## Minimum optical phonon frequency and formation energy of crystals that contain germanium

The table below lists the minimum optical phonon frequency and formation energy of 7 crystals that contain germanium, calculated with PBE in GPAW 26.7.0.

| crystal | min. optical phonon at Γ (cm⁻¹) | formation energy (eV/atom) |
|---|---|---|
| SiGeSn2 (Pmm2) | 55.22 | 0.1147 |
| Si2GeC (P-4m2) | 144.85 | 0.3219 |
| ZrGeO4 (Cmmm) | 132.67 | −2.4331 |
| Hf3Ge2 (P4/mbm) | 90.75 | −0.6927 |
| SiGe2SnO8 (P2) | 160.04 | −1.7727 |
| Mg3GeO4 (Cmmm) | −40.08 | −2.0918 |
| Li3Ge2 (P4/mbm) | 76.23 | −0.2603 |

Across the table, the formation energy does not follow the minimum optical phonon frequency in any obvious way. Of all the crystals in the table, SiGe2SnO8 has the highest minimum optical phonon frequency (160.04 cm⁻¹) and Mg3GeO4 has the lowest minimum optical phonon frequency (−40.08 cm⁻¹). In the phonon table, any negative frequency should be taken as an imaginary one. A structure with imaginary frequencies is not stable in the form that was computed.